The table below lists the formation energy and mean nearest-neighbour distance of 14 crystals that contain tantalum, calculated with SevenNet-l3i5 in SevenNet. The mean atomic mass requires no calculation of the crystal, as it is fixed by the chemical formula.

| crystal | structure | formation energy (eV/atom) | mean atomic mass (u) | mean nearest-neighbour distance (Å) |
|---|---|---|---|---|
| TaNb2Ru2W | P4mm | -0.165 | 125 | 2.75 |
| TaSbSe5 | Cmcm | -0.039 | 100 | 2.57 |
| TiTaNbSi3 | I4mm | -0.318 | 68 | 2.56 |
| TaNb2VP4 | Cm | -0.922 | 68 | 2.47 |
| MgTaInC | P-6m2 | -0.184 | 83 | 2.43 |
| TiTaAlC | P-3m1 | -0.678 | 67 | 2.33 |
| Sr3LiTaO6 | R-3c | -2.829 | 50 | 2.17 |
| HfTa5N6 | P-62m | -1.247 | 97 | 2.12 |
| TaVN2 | Pmm2 | -1.016 | 65 | 2.12 |
| Sr4Ta2AlGaO12 | P4/m | -2.882 | 50 | 2.11 |
| TaV2N3 | P-3m1 | -0.990 | 54 | 2.08 |
| Ca2TaAlO6 | P4/mmm | -2.992 | 38 | 2.05 |
| TaNO | C2/m | -1.920 | 70 | 1.96 |
| TaNbO5 | Pmn2_1 | -2.685 | 51 | 1.89 |

Crystals with a higher formation energy tend to have a larger mean nearest-neighbour distance as well, although the relation is not strict. The tendency does not hold for TaV2N3 and Sr3LiTaO6: with -0.990 eV/atom the formation energy of TaV2N3 is higher than the -2.829 eV/atom of Sr3LiTaO6, while the mean nearest-neighbour distance of TaV2N3, 2.08 Å, is smaller than that of Sr3LiTaO6, 2.17 Å. Another exception is found for TaNO and Sr4Ta2AlGaO12. Although TaNO has the higher formation energy, at -1.920 eV/atom against -2.882 eV/atom, its mean nearest-neighbour distance of 1.96 Å is smaller than the 2.11 Å obtained for Sr4Ta2AlGaO12.